## Calculated shear modulus, Poisson's ratio and mean nearest-neighbour distance for crystals of space group R3 that contain oxygen

For 7 crystals of space group R3 that contain oxygen I computed the shear modulus, Poisson's ratio and mean nearest-neighbour distance with CHGNet 0.3.0 in the chgnet package, and the results are collected in the table below. The mean atomic mass does not depend on the calculations at all, as it is fixed by the formula.

| crystal | shear modulus (GPa) | mean atomic mass (u) | Poisson's ratio | mean nearest-neighbour distance (Å) |
|---|---|---|---|---|
| ScFeBi2O6 | 38.5 | 61.5 | 0.3034 | 2.0983 |
| BaZrFe2O6 | 34.2 | 43.6 | 0.3593 | 2.0753 |
| Fe2RuBiO6 | 29.0 | 51.8 | 0.3638 | 2.0581 |
| ScFe2BiO6 | 40.0 | 46.2 | 0.3317 | 2.0484 |
| Mg2TaMoO6 | 50.4 | 42.2 | 0.3184 | 2.0211 |
| CrFe3O6 | 54.5 | 31.6 | 0.3223 | 1.9914 |
| Ti2CoNiO6 | 43.6 | 30.9 | 0.3477 | 1.9212 |

The mean nearest-neighbour distance and the shear modulus broadly run against each other here: where the first is larger, the second is usually lower. One pair that goes against the trend is ScFeBi2O6 and Fe2RuBiO6. The mean nearest-neighbour distance is 2.0983 Å for ScFeBi2O6 and 2.0581 Å for Fe2RuBiO6, while the shear modulus is 38.5 GPa and 29.0 GPa, so the shear modulus of ScFeBi2O6 is higher despite its larger mean nearest-neighbour distance. The shear modulus spans from 29.0 GPa for Fe2RuBiO6 up to 54.5 GPa for CrFe3O6.